Calculations with PET-MAD-S 1.6+D3(BJ) in UPET gave the outward shift of the neighbours, maximum shift of a host atom and defect formation energy shown here. The set covers 11 point defects in crystals that contain tin.

```
crystal	crystal structure	defect	mean outward shift of neighbours (Å)	max. shift of a host atom (Å)	defect formation energy (eV)
Sn3SeS5	P3m1	Sn vacancy (site 2 of 3), cell of 35 atoms	0.025	1.130	3.82
TiSn2Se6	P-3m1	Ti vacancy, cell of 35 atoms	-0.046	0.638	5.75
Sn3Se2S4	–	Se vacancy, sheet, cell of 26 atoms	0.085	0.570	1.81
Ge5Sn3	P3m1	Sn vacancy (site 2 of 3), cell of 31 atoms	-0.402	0.446	2.50
SiSnSe2S2	C2	Si-on-Sn antisite, +3% biaxial strain in the (001) plane, cell of 30 atoms	-0.265	0.286	-0.37
SnSe2	CdI2 type	Se vacancy, cell of 26 atoms	0.285	0.285	1.43
Si5SnC6	Pm	C vacancy (site 5 of 6), cell of 23 atoms	-0.026	0.219	1.13
HfSnSe2S2	P2/m	S-on-Sn antisite, cell of 24 atoms	-0.019	0.183	2.85
Sn2SeS3	P3m1	Se-on-Sn antisite (next to 3 S and 3 Se), cell of 24 atoms	-0.004	0.051	2.14
TiSn2Se3S3	P3m1	Se-on-S antisite (site 2 of 3), cell of 36 atoms	0.024	0.033	0.26
ZrSnSe4	P-3m1	Sn-on-Zr antisite, cell of 24 atoms	0.027	0.028	3.71
```

The outward shift of the neighbours spans from −0.402 Å for the Sn vacancy in Ge5Sn3 to 0.285 Å for the Se vacancy in SnSe2. The outward shift of the neighbours gives no useful guide to the maximum shift of a host atom for these crystals. The defects are neutral. Their energies are for atoms exchanged with the pure elements.